## Films that contain arsenic: computed density of states near the Fermi level, surface energy and band gap

The table lists 8 films that contain arsenic. For each, the density of states near the Fermi level, surface energy and band gap come from LDA calculations run in VASP.

```
crystal       crystal structure    film  DOS within 0.2 eV of the Fermi level (states/eV per atom)  surface energy (J/m²)  band gap (eV)
NiSiAs(110)        half-Heusler   9.9 Å                                                       0.45                  0.849          0.000
YVAs4(100)               Pmn2_1   3.5 Å                                                       0.91                  1.042          0.000
NbAs2(100)                 C2/m   4.0 Å                                                       0.73                  1.361          0.000
NiAs2(100)                 Pnnm  11.7 Å                                                       0.32                  1.597          0.000
CrCoAs(100)              P4/nmm   7.0 Å                                                       0.95                  2.153          0.000
NbMoAs2(100)               Imm2   6.7 Å                                                       0.89                  2.287          0.000
Nb2AsP(010)                Imm2  10.1 Å                                                       0.54                  2.877          0.000
Ta2AsP(010)                Imm2   5.0 Å                                                       0.90                  3.030          0.000
```

In this table the density of states near the Fermi level and the surface energy show no clear relation. The surface energy is highest for Ta2AsP(010) (3.030 J/m²) and lowest for NiSiAs(110) (0.849 J/m²).